The table below lists the electron affinity, ionisation energy and band gap of 7 films with (11-20) faces, calculated with HSEsol in VASP 6.6.1. The structures themselves were relaxed with PBE, not with the method used for the values.

```
crystal         crystal structure             film  electron affinity (eV)  ionisation energy (eV)  band gap (eV)
BaYbPBr(11-20)                R3m            4.4 Å                   1.919                   3.813           1.89
Y3C2I(11-20)                P-3m1            5.6 Å                   2.940                   3.221           0.28
SiGe(11-20)                 P-3m1  9.9 Å, H-capped                   3.295                   5.004           1.71
CuAgCl2(11-20)               P3m1            5.9 Å                   3.778                   6.872           3.09
GaInSb2(11-20)                R3m            9.1 Å                   3.857                   5.007           1.15
HgZnTe2(11-20)               P3m1            9.0 Å                   3.975                   5.803           1.83
Al2AsP(11-20)                P3m1            6.0 Å                   4.314                   6.062           1.75
```

Crystals with a higher ionisation energy mostly have a larger electron affinity as well. Not every pair follows this. For CuAgCl2(11-20) and HgZnTe2(11-20) the ionisation energy is 6.872 eV and 5.803 eV, and the electron affinity is 3.778 eV and 3.975 eV, so CuAgCl2(11-20) has the higher ionisation energy but the smaller electron affinity.